The table below lists 11 fluorine-doped crystals with their distance to the site's neighbours and substitution energy. All of these values come from SevenNet-l3i5+D3(BJ) calculations run in SevenNet.

```
crystal    crystal structure                     defect  mean distance to neighbours (Å)  substitution energy (eV)
Y2SiGeO7                  Cm  F-doped, cell of 33 atoms                            1.748                     0.968
Sb2O5                   Cmcm  F-doped, cell of 42 atoms                            2.308                    -0.310
GaInO3                   R32  F-doped, cell of 40 atoms                            2.165                    -0.298
Li6BrCl5                P2/m  F-doped, cell of 24 atoms                            2.357                    -1.462
MgZn3O4                 R-3m  F-doped, cell of 32 atoms                            2.267                     0.463
ZrHf2TiO8               Pmm2  F-doped, cell of 24 atoms                            2.030                    -0.447
AlPS4                   P222  F-doped, cell of 24 atoms                            2.342                    -2.207
HgO                     Pnma  F-doped, cell of 32 atoms                            2.275                    -0.917
SiO2                  P3_121  F-doped, cell of 27 atoms                            2.090                     2.498
ZrTiPb2O6               Pmm2  F-doped, cell of 40 atoms                            2.241                    -0.749
Ba2HfPbO6             P4/mmm  F-doped, cell of 40 atoms                            2.297                    -1.592
```

If you sort by substitution energy, the distance to the site's neighbours tends to drop as you go along. It is a tendency, not a strict rule. Not every pair fits. For F-doped MgZn3O4 the substitution energy is 0.463 eV and for F-doped ZrHf2TiO8 it is -0.447 eV, so F-doped MgZn3O4 is ahead there. Its distance to the site's neighbours, however, is larger: 2.267 Å for F-doped MgZn3O4, 2.030 Å for F-doped ZrHf2TiO8. Each defect is neutral, and its energy is given for atoms exchanged with the pure elements.